### Tabulated density of states near the Fermi level, distance to the site's neighbours and change in volume per atom for point defects in crystals that contain indium

The table that follows gives calculated values of density of states near the Fermi level, distance to the site's neighbours and change in volume per atom for 6 point defects in crystals that contain indium. All calculations were run in the unnamed plane-wave code with r2SCAN.

| crystal | crystal structure | defect | DOS within 0.4 eV of the Fermi level (states/eV per atom) | mean distance to neighbours (Å) | change in volume (%) |
|---|---|---|---|---|---|
| InTlBi2 | Pmma | 25% Mg | 0.5 | 3.45 | -1.8 |
| In | I4/mmm | 12.5% Gd | 0.5 | 3.32 | -1.7 |
| In2Pt | antifluorite | 3.85% Ga | 0.4 | 2.65 | -0.8 |
| Ti3In3Ir2 | P-62m | Mo-doped, cell of 24 atoms | 0.5 | 2.89 | -0.4 |
| Hf4InN3 | P6_3/mmc | C-doped, cell of 48 atoms | 0.2 | 2.24 | 0.3 |
| Sc3InN2 | P6_3/mmc | 6.25% P | 0.3 | 2.42 | 2.4 |

The table shows a general tendency for the density of states near the Fermi level to rise with the distance to the site's neighbours, even if individual crystals depart from it.